Values of density, band gap and lattice parameter a are given for 10 crystals of space group F-43m that contain oxygen. All were calculated with r2SCAN in VASP.

```
crystal     density (g/cm³)  band gap (eV)   a (Å)
AlGaOs4O8            10.585          0.000  8.5201
BaSrTiSnO6            6.185          3.493  8.0598
BaSrHfNbO6            7.125          0.000  8.2043
BaSeO4                4.213          4.058  7.6166
BaLaTiAlO6            6.283          3.266  7.7893
CsSrNbWO6             7.399          0.000  8.1059
BaSrZnWO6             7.248          3.352  8.0544
BaSrZrNbO6            5.981          0.000  8.2472
BaSrTiNbO6            5.921          0.000  8.0306
NaClO4                2.131          5.316  7.2535
```

Splitting the table into the 4 crystals that contain niobium and the rest gives a mean band gap of 0.000 eV for the first group and 3.248 eV for the second. Where the band gap is larger, the lattice parameter a is mostly smaller. An exception is BaSrTiSnO6: its band gap is larger than that of BaLaTiAlO6 (3.493 eV against 3.266 eV), but its lattice parameter a is larger (8.0598 Å against 7.7893 Å).